Calculations with PBE0@PBE in GPAW 26.7.0 gave the minimum direct gaps of 16 crystals of space group Cm that contain tellurium. The table below shows the results. Before the calculations, all structures were relaxed with PBEsol. The mean atomic mass depends only on the formula. The calculations do not affect it.

```
crystal,minimum direct gap (eV),mean atomic mass (u)
Mg2ZnHg2Te5,2.146,115
MgZnTe2,3.109,86
Cd2TeSe,1.918,108
Cd3Te2Se,1.968,112
KPTeH2O3,4.887,31
Zn2Be2Te3S,2.883,70
Zn3CdTe4,2.566,102
CsPTeH2O3,4.474,43
Cd6TeSe2S3,2.004,88
Zn2Cd2TeSe3,1.870,90
RbPTeH2O3,4.729,37
NaPTeH2O3,4.726,29
Mg2Zn2Te3S,2.648,74
Mg3Cd3Te5Se,2.669,94
Zn4TeS3,2.604,61
ZnCd3HgTe5,1.857,124
```

KPTeH2O3 has the largest minimum direct gap in the table (4.887 eV). The smallest belongs to ZnCd3HgTe5 (1.857 eV). The mean atomic mass and the minimum direct gap tend to move in opposite directions. A higher mean atomic mass usually goes with a smaller minimum direct gap. The tendency does not hold for Mg2ZnHg2Te5 and Zn2Cd2TeSe3. The mean atomic mass of Mg2ZnHg2Te5 is higher: 115 u against 90 u. But its minimum direct gap is larger: 2.146 eV against 1.870 eV. Down the group, the minimum direct gap changes direction: NaPTeH2O3 4.726 eV, KPTeH2O3 4.887 eV, RbPTeH2O3 4.729 eV, CsPTeH2O3 4.474 eV.